Calculated values (PBE0@PBE, GPAW 26.7.0) of the band gap and ionisation energy for 9 sheets that contain selenium follow. All calculations use structures relaxed earlier with r2SCAN+D3(BJ).

\begin{tabular}{lrrr}
\hline
crystal & form & band gap (eV) & ionisation energy (eV) \\
\hline
AlSe & single layer & 3.0 & 5.9 \\
GaSe & 3 layers & 2.8 & 6.0 \\
InSe & 3 layers & 2.6 & 6.1 \\
HfSeS & 2 layers & 2.3 & 6.6 \\
Hf3Se5S & single layer & 2.2 & 6.5 \\
Hf2Se3S & single layer & 2.1 & 6.5 \\
Sb4Se3S3 & 2 layers & 2.1 & 5.9 \\
WSeS & 4 layers & 2.1 & 5.1 \\
HfSe2 & 2 layers & 2.0 & 6.4 \\
\hline
\end{tabular}

Band gap ranges from 2.0 eV for HfSe2 to 3.0 eV for AlSe. Knowing the band gap of a crystal in this table says little about its ionisation energy. Mean band gap: 2.2 eV for the 5 crystals that contain sulfur, 2.6 eV for the rest.